**Calculated density, formation energy and volume per atom for crystals that contain cadmium**

The table lists the density, formation energy and volume per atom of 6 crystals that contain cadmium, calculated with MACE-MPA-0+D3(BJ) in MACE. We obtain the mean atomic mass from the formula, not from the calculations.

| crystal | density (g/cm³) | mean atomic mass (u) | formation energy (eV/atom) | volume per atom (Å³) |
|---|---|---|---|---|
| Cd4HgSe5 (P3m1) | 5.96 | 105 | −0.503 | 29.113 |
| Cd3HgBr3Cl5 (Cm) | 4.88 | 80 | −1.106 | 27.088 |
| InTl3CdAs4Se (R3m) | 6.83 | 122 | −0.036 | 29.646 |
| ZnCdGeO4 (Pmma) | 6.22 | 45 | −1.555 | 11.988 |
| MgCd2HgSe4 (Cm) | 5.61 | 96 | −0.643 | 28.350 |
| CdO2 (Pa-3) | 6.30 | 48 | −0.761 | 12.696 |

Of all entries, InTl3CdAs4Se reaches the largest volume per atom (29.646 Å³), while ZnCdGeO4 stays at the smallest (11.988 Å³). The order by volume per atom and the order by mean atomic mass match completely.

Such calculations leave open whether all these crystals can be made, and several of them exist only as calculated structures.